**Crystals of two elements: band gaps**

For 8 crystals of two elements, the table gives the band gaps as calculated in GPAW at the PBE+D3 level. Structure relaxation was done separately, with PBE, before these runs. The mean atomic mass is not a calculated result. It follows directly from the formula.

```
crystal  structure  band gap (eV)  mean atomic mass (u)
SiO2        P6_222          5.751                 20.03
SiO2        P3_221          5.781                 20.03
SiO2      fluorite          1.613                 20.03
Si3N4         P31c          4.682                 20.04
La2O3         Ia-3          3.533                 65.16
CuSe      wurtzite          0.000                 71.26
Ag3Sn         Pmmn          0.000                110.58
InSb      wurtzite          0.000                118.29
```

SiO2 (fluorite) and Si3N4 share almost the same mean atomic mass (20.03 u and 20.04 u). The band gap still differs clearly, 1.613 eV for SiO2 (fluorite) against 4.682 eV for Si3N4. There is a tendency for the band gap to be smaller when the mean atomic mass is higher. Si3N4 and SiO2 (fluorite) run counter to this tendency. The mean atomic mass of Si3N4 (20.04 u) exceeds that of SiO2 (fluorite) (20.03 u), whereas the band gap of Si3N4 (4.682 eV) is larger than that of SiO2 (fluorite) (1.613 eV). The 4 crystals that contain silicon have a mean band gap of 4.457 eV, the others a mean of 0.883 eV.